For 14 crystals of space group P4mm I ran PBE calculations in Quantum ESPRESSO. The table shows the resulting degree of spin polarisation near the Fermi level, density of states near the Fermi level and maximum atomic spin moment. All geometries had been relaxed with PBEsol before I ran these calculations. I didn't compute the mean atomic mass. It is simply worked out from the formula.

```
crystal      degree of spin polarisation (%)  mean atomic mass (u)  DOS within 0.2 eV of the Fermi level (states/eV per atom)  max. spin moment of an atom (μB)
Zn2Fe3Co3C2                             70.3                  49.9                                                        0.7                             1.369
Fe2Co3Ni3                               58.2                  58.1                                                        0.8                             2.728
Cd2Fe3Co3C2                             55.1                  59.3                                                        0.9                             1.541
CrCoBi2O6                               80.2                  62.5                                                        0.3                             2.101
BiFeO3                                  16.6                  62.6                                                        0.2                             3.402
MnFeNiPd                                52.1                  69.0                                                        0.7                             3.475
Mn2Cu2SbAs                              38.5                  72.3                                                        0.6                             3.453
Mn3Co3Sn2                               37.5                  72.4                                                        1.1                             2.670
Fe2Co3Pd3                               56.2                  76.0                                                        0.8                             2.983
Fe3CoNiPt                               68.9                  80.0                                                        1.0                             2.860
Mn2Cu2BiAs                              35.3                  86.8                                                        0.6                             3.657
Fe3NiPdPt                               70.2                  88.0                                                        1.0                             2.988
MnFePdPt                                11.3                 103.1                                                        1.7                             3.680
Fe2Pd3Pt3                               39.4                 127.0                                                        1.0                             3.305
```

I get the highest degree of spin polarisation near the Fermi level for CrCoBi2O6, 80.2 %, and the lowest degree of spin polarisation near the Fermi level for MnFePdPt, 11.3 %. I see a tendency for a larger maximum atomic spin moment to come with a lower degree of spin polarisation near the Fermi level, with a few entries that don't follow it. One case that doesn't fit is Fe3NiPdPt compared with Cd2Fe3Co3C2. The maximum atomic spin moment of Fe3NiPdPt is 2.988 μB and that of Cd2Fe3Co3C2 is 1.541 μB, but the degree of spin polarisation near the Fermi level of Fe3NiPdPt (70.2 %) is higher than the 55.1 % of Cd2Fe3Co3C2. The 7 crystals that contain cobalt have a mean degree of spin polarisation near the Fermi level of 60.9 %, the others one of 37.6 %.